**Electron affinity, ionisation energy and band gap for a set of films with (100) faces that contain oxygen**

The table below lists the electron affinity, ionisation energy and band gap of 13 films with (100) faces that contain oxygen, all calculated with PBEsol in GPAW.

| crystal | crystal structure | film | electron affinity (eV) | ionisation energy (eV) | band gap (eV) |
|---|---|---|---|---|---|
| AlIn2Cu3O6(100) | C2/m | 14.1 Å | 5.5 | 5.713 | 0.171 |
| Mg4ZnO5(100) | – | 13 Å, Mg at the surface | 4.1 | 4.316 | 0.239 |
| AlCuO2(100) | Pna2_1 | 13.0 Å | 4.1 | 4.876 | 0.739 |
| BaSrTiO4(100) | I4mm | 5.9 Å | 1.8 | 3.626 | 1.782 |
| NbPO5(100) | P4/nmm | 16.1 Å | 5.3 | 7.652 | 2.383 |
| BaTa2O6(100) | Pbam | 12.2 Å | 3.2 | 5.874 | 2.653 |
| Sr2ZrTiO6(100) | I4/m | 8.4 Å | 3.1 | 6.092 | 2.949 |
| TaBO4(100) | I4_1/amd | 9.3 Å | 4.3 | 7.297 | 2.958 |
| Mg2TiSiO6(100) | – | 10 Å, Ti at the surface | 3.8 | 6.868 | 3.053 |
| ZrTiO4(100) | C2/m | 12.1 Å | 4.3 | 7.391 | 3.091 |
| YAlO3(100) | Pnma | 5.3 Å | 2.5 | 5.800 | 3.282 |
| TiGeO4(100) | Imm2 | 3.7 Å | 4.3 | 7.960 | 3.622 |
| TaAlO4(100) | C2/m | 11.6 Å | 3.8 | 7.707 | 3.909 |

For the band gap, the extremes are TaAlO4(100) (3.909 eV) and AlIn2Cu3O6(100) (0.171 eV), the former being the largest and the latter the smallest. There is a tendency, rather than a strict rule, for a higher ionisation energy to accompany a larger band gap. The trend does not hold for NbPO5(100) and YAlO3(100). Although the ionisation energy of NbPO5(100) is higher (7.652 eV against 5.800 eV), its band gap of 2.383 eV is smaller than the 3.282 eV of YAlO3(100). Compare NbPO5(100) and TaAlO4(100): their ionisation energies are almost equal, at 7.652 eV and 7.707 eV, whereas their band gaps differ markedly, at 2.383 eV and 3.909 eV.